### Calculated values of mean nearest-neighbour distance and formation energy: crystals that contain barium

This entry collects mean nearest-neighbour distance and formation energy for 12 crystals that contain barium. The values come from AM05 calculations carried out in SIESTA 5.4.2.

| crystal | mean nearest-neighbour distance (Å) | formation energy (eV/atom) |
|---|---|---|
| BaCaTi2O6 (Amm2) | 2.028 | −3.2542 |
| BaSr2Ti3O9 (P4/mmm) | 2.115 | −3.3729 |
| BaSr2Ti3O9 (P-3m1) | 2.119 | −3.3697 |
| Ba2TaAlO6 (P4/mmm) | 2.128 | −3.1711 |
| Ba2TiNbO6 (P4/mmm) | 2.174 | −3.1490 |
| BaSr2Hf3O9 (P4/mmm) | 2.223 | −3.5417 |
| BaSr2Zr3O9 (P4/mmm) | 2.239 | −3.4557 |
| Ba3Sn2O7 (I4/mmm) | 2.247 | −2.3312 |
| Ba2LaTaO6 (P4/mmm) | 2.266 | −3.0099 |
| BaTiSe3 (P4mm) | 2.669 | −1.5309 |
| BaBi2Cl8 (C2/m) | 2.889 | −1.4180 |
| BaSbBr (Fdd2) | 3.117 | −1.1010 |

The mean nearest-neighbour distance and the formation energy tend to go up and down together across the table. Compare BaCaTi2O6 and BaSr2Hf3O9: the formation energy is higher for BaCaTi2O6 (−3.2542 eV/atom as opposed to −3.5417 eV/atom), yet the mean nearest-neighbour distance of BaCaTi2O6 is smaller, at 2.028 Å against 2.223 Å.